The formation energy and mean nearest-neighbour distance of crystals that contain phosphorus from calculations

We use SevenNet with SevenNet-0 to calculate the formation energy and mean nearest-neighbour distance of 7 crystals that contain phosphorus. The table shows the results.

| crystal | structure | formation energy (eV/atom) | mean nearest-neighbour distance (Å) |
|---|---|---|---|
| NaLiP2F12 | R-3m | -2.684 | 1.703 |
| Y3InP3N | P4/mmm | -1.036 | 2.739 |
| TiNb2Mn3P6 | P-31m | -0.786 | 2.415 |
| ScAlAsP | Pmm2 | -0.709 | 2.472 |
| Al5Ga3SbP7 | Cm | -0.491 | 2.388 |
| AlGaAsP | Cm | -0.480 | 2.405 |
| Ni2PI | Cm | -0.260 | 2.313 |

At -0.260 eV/atom, the formation energy of Ni2PI is the highest formation energy in the table. The lowest formation energy belongs to NaLiP2F12, with -2.684 eV/atom. The formation energy does not follow the mean nearest-neighbour distance in any clear way here.